**Survey of effective electron mass and band gap across crystals that contain nitrogen**

This table gives the effective electron mass and band gap of 9 crystals that contain nitrogen. The values are results of calculations with LDA in CP2K. Each structure had first been relaxed with a different method, PBEsol.

```
crystal     structure  electron mass (mₑ)  band gap (eV)
Si5GeN8           I-4                 0.6          3.580
ScGaInN3         P3m1                 0.3          1.418
Sc2GaIn3N6         Cm                 0.2          1.030
Ti2N2O         Cmc2_1                 0.9          1.999
Si2GeSn3N8       Imm2                 0.2          1.019
Sc3Al2InN6         Cm                 0.7          1.776
ScAl2B2N5         R3m                 2.0          2.309
Ga2InN3          P3m1                 0.1          0.357
ScAlGa2N4          Pm                 0.3          2.651
```

At the top of the range lies ScAl2B2N5, with an effective electron mass of 2.0 mₑ. At the bottom lies Ga2InN3, with 0.1 mₑ. The effective electron mass and the band gap tend to rise together. Where the effective electron mass is larger, the band gap is mostly larger too. Not every pair follows this. Sc3Al2InN6 has an effective electron mass of 0.7 mₑ, and ScAlGa2N4 one of 0.3 mₑ. The band gap of Sc3Al2InN6 is smaller, however, at 1.776 eV compared with 2.651 eV. We may divide the table into two groups. The 4 crystals that contain gallium have a mean effective electron mass of 0.2 mₑ. The others have one of 0.9 mₑ.